Below are 11 crystals of space group P3m1 with their band gaps. The values come from calculations with HSE06@PBE, run in GPAW. The structures were not relaxed with the method used here. They were relaxed with PBE+D3(BJ) first. The mean atomic mass needs no calculation. The formula alone fixes it.

```
crystal      mean atomic mass (u)  band gap (eV)
HgPb2I6                       153          1.895
CdPb2I6                       143          2.583
ZnPb2I6                       138          2.021
GaIn3Te4                      116          0.596
GaIn3Te2Se2                   103          0.796
Ga7InTe8                      101          0.660
Al3Ga5Te8                      91          0.821
Ga2In6Se5S3                    82          1.095
SiPbN2                         66          1.402
LiSbO2                         40          1.918
GaB3PN3                        22          1.390
```

CdPb2I6 has the largest band gap in the table, 2.583 eV. GaIn3Te4 has the smallest band gap, 0.596 eV. Sorting these crystals by mean atomic mass gives no clear order in band gap. Of these crystals, 3 contain iodine. Their mean band gap is 2.166 eV, against 1.085 eV for the others. Going down the group in ZnPb2I6 2.021 eV, CdPb2I6 2.583 eV, HgPb2I6 1.895 eV, the band gap does not change in one direction throughout.